# Data for films with (0001) faces: work function and density of states near the Fermi level

The table below lists the work function and density of states near the Fermi level of 7 films with (0001) faces, as I calculated them with r2SCAN in VASP. I had relaxed the crystal structures with PBE before these calculations.

\begin{tabular}{lrrrr}
\hline
crystal & crystal structure & film & work function (eV) & DOS within 0.2 eV of the Fermi level (states/eV per atom) \\
\hline
Li3Al2(0001) & R-3m & 14.1 Å & 4.258 & 0.444 \\
NbGe2(0001) & P6\_222 & 6.8 Å & 4.312 & 1.013 \\
Nb3Te4(0001) & P6\_3/m & 3.7 Å & 4.335 & 0.650 \\
TaGe2(0001) & P6\_222 & 11.3 Å & 4.431 & 0.647 \\
Ti(0001) & hcp & 9.3 Å & 4.582 & 1.601 \\
PdRu(0001) & – & 9 Å, Pd at the surface & 5.063 & 1.049 \\
Ir(0001) & hcp & 6.7 Å & 5.750 & 1.569 \\
\hline
\end{tabular}

I find that a larger work function usually goes with a higher density of states near the Fermi level here. One deviation concerns TaGe2(0001) and NbGe2(0001): with 4.431 eV against 4.312 eV, TaGe2(0001) has the larger work function, yet its density of states near the Fermi level, 0.647 states/eV per atom, is lower than the 1.013 states/eV per atom of NbGe2(0001).